Calculations with PBE in Quantum ESPRESSO 7.5 were carried out for 9 point defects in crystals that contain thallium. The table gives the resulting maximum gap near the Fermi level and defect formation energy.

| crystal | crystal structure | defect | max. gap near the Fermi level (eV) | defect formation energy (eV) |
|---|---|---|---|---|
| TlBiF4 | P2_1 | Tl-on-Bi antisite, cell of 24 atoms | 2.15 | 2.48 |
| Tl2SnAs2S6 | P-3 | Tl vacancy, cell of 32 atoms | 1.02 | 1.64 |
| Cs2Tl2Cl3F3 | R3m | Cl vacancy, cell of 29 atoms | 1.67 | 1.51 |
| TlBiS2 | R-3m | Bi vacancy, +1.5% biaxial strain in the (0001) plane, cell of 27 atoms | 0.94 | 3.36 |
| KTlI2 | P4/mmm | Cu interstitial, cell of 33 atoms | 1.92 | 2.10 |
| TlI | rock salt | Tl vacancy, cell of 31 atoms | 2.18 | 0.19 |
| TlCl | rock salt | Cl interstitial, cell of 33 atoms | 2.58 | 0.79 |
| Y3ZnTlP4 | P-43m | Y vacancy, cell of 35 atoms | 0.85 | 6.34 |
| ZnGaTlO4 | R3m | Ga-on-Tl antisite, cell of 28 atoms | 0.40 | -2.53 |

The maximum gap near the Fermi level ranges from 0.40 eV for the Ga-on-Tl antisite in ZnGaTlO4 to 2.58 eV for the Cl interstitial in TlCl. For these crystals, knowing the maximum gap near the Fermi level gives little indication of the defect formation energy. All defects are taken as neutral. Their energies are given for exchange of atoms with the pure elements.